# Computed maximum atomic spin moment and band gap of selected crystals of three elements

Listed are 6 crystals of three elements together with their maximum atomic spin moment and band gap. The values were calculated in GPAW 26.7.0 with TASK. The structural parameters on which these values rest were obtained in an earlier relaxation with r2SCAN. While the other quantities are calculated, the mean atomic mass is fixed by the chemical formula.

```
crystal            mean atomic mass (u)  max. spin moment of an atom (μB)  band gap (eV)
Cs2MnTe2 (Ibam)                   115.2                              4.46            2.9
NiCO3 (R-3c)                       23.7                              1.74            2.7
NiSnO3 (R-3)                       45.1                              1.74            2.2
SrMnO3 (P6_3/mmc)                  38.1                              3.04            1.7
KFeSe2 (C2/c)                      63.2                              3.57            1.5
NaMnBi (P4/nmm)                    95.6                              4.33            1.4
```

At the upper end of the band gap values stands Cs2MnTe2, with 2.9 eV. At the lower end stands NaMnBi, with 1.4 eV. For this set of crystals, knowing the band gap gives little indication of the maximum atomic spin moment.